Values for lattice parameter a, bulk modulus and Young's modulus of 13 crystals of space group Pm-3 come from PET-OMat-S calculations run in UPET 0.3.1.

```
crystal	a (Å)	bulk modulus (GPa)	Young's modulus (GPa)
CuPtW6	5.001	269	238.1
PtIrMo6	4.992	257	212.0
ZnNiW6	4.968	252	231.3
CoRhMo6	4.926	246	233.8
Mo6SiGe	4.929	234	301.0
Ta6GeSn	5.257	182	138.1
Ta6ZnNi	5.133	179	211.9
Nb6AlIr	5.193	177	204.1
V6SnSb	4.949	153	127.5
Nb6BiSb	5.357	151	119.4
V6GaPb	4.916	139	53.1
Ti6AlNi	5.025	113	119.5
Ti6ZnNi	4.997	112	129.4
```

The highest Young's modulus belongs to Mo6SiGe (301.0 GPa) and the lowest to V6GaPb (53.1 GPa). Where the bulk modulus is higher, the Young's modulus is mostly higher as well. One exception is PtIrMo6. Its bulk modulus is higher than that of Mo6SiGe (257 GPa vs 234 GPa), but its Young's modulus is lower (212.0 GPa vs 301.0 GPa). Averaged over the 3 crystals that contain molybdenum, the Young's modulus is 248.9 GPa, against 157.2 GPa for the rest.